For 12 point defects in crystals that contain lead, I calculated the maximum shift of a host atom, defect formation energy, maximum gap near the Fermi level and outward shift of the neighbours with r2SCAN as implemented in the unnamed plane-wave code. The results are collected in the following table.

| crystal | crystal structure | defect | max. shift of a host atom (Å) | defect formation energy (eV) | max. gap near the Fermi level (eV) | mean outward shift of neighbours (Å) |
|---|---|---|---|---|---|---|
| SnPb5Te4S2 | Pm | S-on-Te antisite (site 1 of 4), cell of 24 atoms | 0.25 | −0.24 | 0.69 | −0.134 |
| ZrTi2Pb3O9 | Pmm2 | Ti vacancy, cell of 29 atoms | 1.04 | 14.48 | 1.75 | 0.189 |
| CaMo2PbO8 | I-4 | O vacancy (site 2 of 2), cell of 23 atoms | 0.28 | 5.12 | 1.81 | 0.023 |
| Ba2TiPbO6 | P4mm | O vacancy (6-fold site), cell of 39 atoms | 0.34 | 2.36 | 1.49 | −0.100 |
| Pb7TeSeS5 | R3m | Se-on-S antisite (site 3 of 5), cell of 42 atoms | 0.06 | 0.03 | 0.69 | 0.059 |
| PbTiO3 | P4mm | Pb-on-Ti antisite, cell of 30 atoms | 0.32 | 7.90 | 1.91 | 0.158 |
| SnPb3Se4 | Pm-3m | Sn vacancy, cell of 31 atoms | 0.21 | 1.27 | 0.28 | 0.205 |
| Ti2SnPb3O9 | Cm | Pb vacancy (3-fold site), cell of 44 atoms | 0.47 | 4.50 | 1.99 | 0.140 |
| CaHf2PbO6 | Imm2 | O vacancy (site 1 of 3), cell of 39 atoms | 0.35 | 6.39 | 2.03 | 0.117 |
| Pb6Te2Se3S | P3m1 | S-on-Se antisite (site 1 of 3), cell of 48 atoms | 0.07 | 0.05 | 0.73 | −0.056 |
| HfTiPb2O6 | Pmm2 | Hf-on-Ti antisite, cell of 40 atoms | 0.13 | −0.95 | 2.82 | 0.093 |
| Pb3TeSeS | P3m1 | Se-on-Pb antisite (next to 3 S and 3 Se), cell of 24 atoms | 0.19 | 2.53 | 0.77 | 0.056 |

I obtain the highest defect formation energy for the Ti vacancy in ZrTi2Pb3O9, with 14.48 eV, and the lowest for the Hf-on-Ti antisite in HfTiPb2O6, with −0.95 eV. There is a general tendency for the defect formation energy to be higher when the maximum shift of a host atom is larger. This does not hold for the Pb vacancy in Ti2SnPb3O9 and the Pb-on-Ti antisite in PbTiO3. Although the maximum shift of a host atom of the Pb vacancy in Ti2SnPb3O9 is larger (0.47 Å compared with 0.32 Å), its defect formation energy of 4.50 eV is lower than the 7.90 eV of the Pb-on-Ti antisite in PbTiO3. The 7 crystals that contain oxygen have a mean defect formation energy of 5.69 eV, compared with 0.73 eV for the others. Each defect is neutral. Atoms added or removed are exchanged with the pure elements, and the energies are given on that basis.